Calculated mean nearest-neighbour distance and density for crystals that contain vanadium

For 12 crystals that contain vanadium, I give the mean nearest-neighbour distance and density below. These are calculated values, obtained with MACE-MPA-0 as implemented in MACE. The mean atomic mass is not a calculated result. It follows directly from the formula.

| crystal | structure | mean atomic mass (u) | mean nearest-neighbour distance (Å) | density (g/cm³) |
|---|---|---|---|---|
| Nb2VN3 | Cm | 46.5 | 2.1366 | 7.6 |
| Zr2HfVN4 | Cmmm | 58.5 | 2.2479 | 8.5 |
| Li3VO4 | Pmn2_1 | 17.0 | 1.8400 | 2.5 |
| TiNbVO6 | Cm | 32.0 | 1.9648 | 4.4 |
| Ba2VRuO6 | P4/mmm | 52.3 | 2.1628 | 6.6 |
| VW | I4_1/amd | 117.4 | 2.6895 | 13.0 |
| Ta2NbVO10 | Amm2 | 47.6 | 1.8433 | 4.7 |
| VMnAs | P4/nmm | 60.3 | 2.4775 | 7.4 |
| VTl2CS | P-6m2 | 100.8 | 2.4912 | 8.3 |
| ZrVSi2 | Pmc2_1 | 49.6 | 2.4908 | 5.2 |
| VFe5Ge2Sn2 | Cm | 71.3 | 2.5027 | 7.9 |
| Sc2TaVAl2As2 | Pm | 65.7 | 2.5824 | 6.3 |

The largest mean nearest-neighbour distance in the table belongs to VW, at 2.6895 Å, and the smallest to Li3VO4, at 1.8400 Å. Crystals with a higher mean atomic mass mostly have a larger mean nearest-neighbour distance as well, though not in every case. Zr2HfVN4 and ZrVSi2 do not fit the tendency. With 58.5 u against 49.6 u, Zr2HfVN4 has the higher mean atomic mass, while its mean nearest-neighbour distance of 2.2479 Å is smaller than the 2.4908 Å of ZrVSi2.